We begin with a table of 10 crystals of three elements and their effective electron mass, mean nearest-neighbour distance, effective hole mass and minimum direct gap. The values come from calculations with r2SCAN, carried out in VASP 6.6.1.

| crystal | structure | electron mass (mₑ) | mean nearest-neighbour distance (Å) | hole mass (mₑ) | minimum direct gap (eV) |
|---|---|---|---|---|---|
| La3AlO6 | Cm | 0.7 | 2.087 | 2.25 | 3.7 |
| Si3SnO8 | Immm | 0.4 | 1.799 | 1.35 | 4.5 |
| Ba3Ga2O6 | I4/mmm | 0.4 | 2.162 | 1.20 | 1.9 |
| YAgS2 | P3m1 | 0.9 | 2.565 | 1.00 | 2.7 |
| TiZnN2 | P3m1 | 1.7 | 1.984 | 0.43 | 1.6 |
| Sc2InN3 | P-3m1 | 0.5 | 2.266 | 0.42 | 2.5 |
| Zn5SnTe6 | P3m1 | 0.7 | 2.677 | 0.36 | 1.1 |
| KLi2Sb | Heusler | 0.5 | 3.116 | 0.27 | 2.2 |
| Cd4Te3Se | I-42m | 0.1 | 2.738 | 0.21 | 1.1 |
| In4AsP3 | I-42m | 0.1 | 2.567 | 0.13 | 0.8 |

The mean nearest-neighbour distance of KLi2Sb, 3.116 Å, is the largest in the table, while that of Si3SnO8, 1.799 Å, is the smallest. If we compare the mean nearest-neighbour distance with the effective hole mass, we see a general tendency for a larger mean nearest-neighbour distance to come with a smaller effective hole mass.

The tendency is not without exceptions. Compare Ba3Ga2O6 with TiZnN2: the mean nearest-neighbour distance of Ba3Ga2O6, 2.162 Å, is larger than the 1.984 Å of TiZnN2, and yet the effective hole mass of Ba3Ga2O6, 1.20 mₑ, is larger than that of TiZnN2, 0.43 mₑ. A similar mean nearest-neighbour distance does not mean a similar effective hole mass. YAgS2 (2.565 Å) and In4AsP3 (2.567 Å) show this, with effective hole masses of 1.00 mₑ and 0.13 mₑ.